# Crystals of space group R3m: calculated maximum zone-centre phonon frequency without LO shift and lattice parameter a

The entries of the following table give the maximum zone-centre phonon frequency without LO shift and lattice parameter a of 9 crystals of space group R3m, as computed with PBEsol+D3(BJ) in SIESTA. Unlike the other columns, the mean atomic mass does not come from the calculations. It is fixed by the formula of each crystal.

| crystal | mean atomic mass (u) | max. phonon at Γ, no LO shift (cm⁻¹) | a (Å) |
|---|---|---|---|
| Ga2AsP | 61.34 | 366 | 3.9143 |
| Bi3Sb | 187.17 | 133 | 4.4508 |
| GaBSbP | 58.32 | 714 | 3.7497 |
| InBSbP | 69.59 | 702 | 3.8847 |
| AlBSbP | 47.63 | 700 | 3.7553 |
| Ga4SbAsP2 | 67.19 | 373 | 3.9913 |
| MgCd3Se2S2 | 72.95 | 328 | 4.1578 |
| BiSbTe2Se | 132.98 | 176 | 4.2199 |
| Al2AsP | 39.96 | 436 | 3.9293 |

Among all entries, the highest maximum zone-centre phonon frequency without LO shift is found for GaBSbP and the lowest maximum zone-centre phonon frequency without LO shift for Bi3Sb, with values of 714 cm⁻¹ and 133 cm⁻¹ respectively. The lattice parameter a and the maximum zone-centre phonon frequency without LO shift broadly move in opposite directions. Where the lattice parameter a is larger, the maximum zone-centre phonon frequency without LO shift is usually lower.

A counterexample is provided by InBSbP, whose lattice parameter a of 3.8847 Å is larger than the 3.7553 Å of AlBSbP, while its maximum zone-centre phonon frequency without LO shift of 702 cm⁻¹ is higher than that of AlBSbP, which is 700 cm⁻¹. For AlBSbP 700 cm⁻¹, GaBSbP 714 cm⁻¹, InBSbP 702 cm⁻¹, the steps down the group of the varying element do not shift the maximum zone-centre phonon frequency without LO shift in a single direction.